Using the unnamed code at the PBE+U+D3(BJ)-ATM level, we calculated the mean nearest-neighbour distance and band gap of 13 crystals that contain oxygen. The results are tabulated below.

```
crystal,structure,mean nearest-neighbour distance (Å),band gap (eV)
ZrTiO4,Pnc2,1.9362,3.3
ZrHfO4,Pnc2,2.0438,4.5
ScInCu2O4,P-3m1,1.9348,1.3
MgZnO2,R-3m,2.1186,2.8
BaSc2TiO6,R32,1.9845,2.2
ZnSn3O4,I4mm,2.1031,1.3
Hf2SiSnO8,I-4m2,1.8462,3.5
ScGaCu2O4,P-3m1,1.9169,1.6
ZrGeO4,P4/nbm,1.8704,3.6
HfTiSiSnO8,I-4m2,1.8267,2.7
BaSc2HfO6,R32,2.0620,2.9
Ce3HfO8,P4/mmm,2.3042,2.2
BaSc2ZrO6,R32,2.0638,3.1
```

Along BaSc2TiO6 2.2 eV, BaSc2ZrO6 3.1 eV, BaSc2HfO6 2.9 eV, in which a single element is replaced by the next one down its group, the band gap rises at some steps and falls at others. The band gap does not appear to follow the mean nearest-neighbour distance in any consistent way here. ZrTiO4 and ScInCu2O4 have almost the same mean nearest-neighbour distance (1.9362 Å and 1.9348 Å) but clearly different values of band gap (3.3 eV and 1.3 eV). For the 4 entries that contain zirconium, the mean band gap comes to 3.6 eV. For all other entries it is 2.3 eV.